Notes on substitution energy and distance to the site's neighbours of selenium-doped crystals

I used VASP 6.6.1 with PBEsol to calculate the substitution energy and distance to the site's neighbours of the 11 selenium-doped crystals in this table.

\begin{tabular}{lrrrr}
\hline
crystal & crystal structure & defect & substitution energy (eV) & mean distance to neighbours (Å) \\
\hline
AlInSbP & R3m & Se-doped, cell of 28 atoms & 0.10 & 2.7146 \\
AlInSbAs & R3m & Se-doped, cell of 28 atoms & 0.17 & 2.7027 \\
HgCdTe2 & P-4m2 & Se-doped, cell of 32 atoms & -0.18 & 2.6809 \\
AgAuTe4 & P2/c & Se-doped, cell of 24 atoms & 0.03 & 2.6234 \\
Ca3GeO & Pm-3m & Se-doped, cell of 40 atoms & 5.23 & 2.5809 \\
AlGa3P2N2 & P3m1 & Se-doped, cell of 32 atoms & 0.49 & 2.4771 \\
As2S3 & – & Se-doped, sheet, cell of 20 atoms & 0.14 & 2.4188 \\
LaTaN2O & Fmmm & Se-doped, cell of 30 atoms & 2.49 & 2.4099 \\
SrSiO3 & P-1 & Se-doped, cell of 30 atoms & 4.73 & 2.1590 \\
BN & – & Se-doped, sheet, cell of 32 atoms & 5.65 & 2.0505 \\
CuCSN & P6\_3mc & Se-doped, cell of 32 atoms & 3.21 & 1.7072 \\
\hline
\end{tabular}

- As a rule in this table, a larger distance to the site's neighbours goes together with a lower substitution energy.
- An exception is Se-doped Ca3GeO: its distance to the site's neighbours is larger than that of Se-doped LaTaN2O (2.5809 Å against 2.4099 Å), yet its substitution energy is higher (5.23 eV against 2.49 eV).
- Se-doped AlInSbP has the largest distance to the site's neighbours in the table, 2.7146 Å, and Se-doped CuCSN has the smallest distance to the site's neighbours, 1.7072 Å.
- Se-doped As2S3 and Se-doped LaTaN2O have nearly the same distance to the site's neighbours (2.4188 Å and 2.4099 Å) but clearly different substitution energies: 0.14 eV and 2.49 eV.
- Taking only the 4 crystals that contain nitrogen, I get a mean distance to the site's neighbours of 2.1612 Å, against 2.5543 Å for all other entries.

All defects here are neutral. Energies refer to atoms exchanged with the pure elements.